# Screening point defects in crystals that contain sodium by maximum shift of a host atom and defect formation energy

Here we give the maximum shift of a host atom and defect formation energy for 18 point defects in crystals that contain sodium. These are calculated values, obtained with MACE-MPA-0 in MACE.

```
crystal      crystal structure                                                                  defect  max. shift of a host atom (Å)  defect formation energy (eV)
NaNbO3                     R-3                                            Nb vacancy, cell of 39 atoms                            1.1                          14.0
Na2NbSbO6                   R3                                     Sb-on-Nb antisite, cell of 40 atoms                            0.1                           3.6
KNaTe                     Pnma                                            Te vacancy, cell of 23 atoms                            0.2                           3.5
Na3LiAl4O8                  C2                              Na vacancy (site 2 of 2), cell of 31 atoms                            0.3                           2.9
NaSrAs                   P-62m                                            Sr vacancy, cell of 26 atoms                            0.3                           2.8
Rb3NaMg4F12              Im-3m                                        H interstitial, cell of 41 atoms                            0.8                           2.8
NaLiS2                    P3m1                              Li vacancy (site 3 of 4), cell of 47 atoms                            0.2                           1.9
NaMgAs                  P4/nmm                                            Mg vacancy, cell of 47 atoms                            0.2                           1.8
NaCdP                   P6_3mc                                            Cd vacancy, cell of 23 atoms                            0.4                           1.8
NaTlO2                    R-3m                                       Cu interstitial, cell of 29 atoms                            0.7                           1.7
Na2PtO2                   Immm   Na vacancy, −1.2% biaxial strain in the (001) plane, cell of 34 atoms                            0.2                           1.4
Na2MgSn               P6_3/mmc  Na vacancy, +1.5% biaxial strain in the (0001) plane, cell of 31 atoms                            0.5                           0.6
Na3Sb                 P6_3/mmc                                            Sb vacancy, cell of 23 atoms                            0.4                           0.5
Na3BN2                  P2_1/c                             Na vacancy (11-fold site), cell of 23 atoms                            0.2                           0.5
Na3InO2                   Pmmm                                            In vacancy, cell of 23 atoms                            0.4                           0.4
NaAu2                 I4_1/amd   Au vacancy, −0.5% biaxial strain in the (001) plane, cell of 23 atoms                            0.1                           0.3
Na3AlGeSe                 Ima2                                       Se interstitial, cell of 25 atoms                            3.1                          -1.3
Na6HgSb                  P-6m2                                        O interstitial, cell of 25 atoms                            0.3                          -3.9
```

No clear relation between maximum shift of a host atom and defect formation energy shows up in this table. The O interstitial in Na6HgSb and the Nb vacancy in NaNbO3 mark the lower and upper limits of the defect formation energy, with -3.9 eV and 14.0 eV respectively. The defects are neutral, and their energies are for atoms exchanged with the pure elements.